## Computed values of outward shift of the neighbours, defect formation energy and maximum shift of a host atom across sulfur vacancies

Listed below are 11 sulfur vacancies together with their outward shift of the neighbours, defect formation energy and maximum shift of a host atom. Each value is the result of a PET-OMAD-S calculation performed in UPET.

```
crystal     crystal structure                                               defect  mean outward shift of neighbours (Å)  defect formation energy (eV)  max. shift of a host atom (Å)
SiS2                    I-42d                          S vacancy, cell of 29 atoms                                 −0.34                           1.1                            0.6
NaS                  P6_3/mmc                          S vacancy, cell of 31 atoms                                 −0.31                           0.8                            0.3
MgZn3Se2S2               P3m1  S vacancy (next to 3 Mg and 1 Zn), cell of 31 atoms                                 −0.27                           3.8                            0.6
Cd4SeS3                  P3m1            S vacancy (site 3 of 3), cell of 31 atoms                                 −0.24                           2.7                            0.8
Pd4S                  P-42_1c                          S vacancy, cell of 39 atoms                                 −0.11                           1.2                            0.3
HfWTe3S                     –                   S vacancy, sheet, cell of 35 atoms                                 −0.06                           3.3                            0.2
CuS2                     Pa-3                          S vacancy, cell of 23 atoms                                 −0.05                           1.1                            0.1
Cu3AgAs4S4                 Pm            S vacancy (site 2 of 4), cell of 23 atoms                                  0.04                           2.0                            0.9
TiSn3S8                  R-3m           S vacancy (next to 3 Sn), cell of 23 atoms                                  0.06                           1.3                            0.4
InTlS2                   R-3m                          S vacancy, cell of 27 atoms                                  0.26                           2.2                            0.3
ZnCuS2                  P-4m2                          S vacancy, cell of 31 atoms                                  0.55                           1.1                            0.5
```

For the crystals listed, the defect formation energy gives no reliable indication of the maximum shift of a host atom. No crystal in the table exceeds the maximum shift of a host atom of the S vacancy in Cu3AgAs4S4, which is 0.9 Å, and none falls below that of the S vacancy in CuS2, which is 0.1 Å.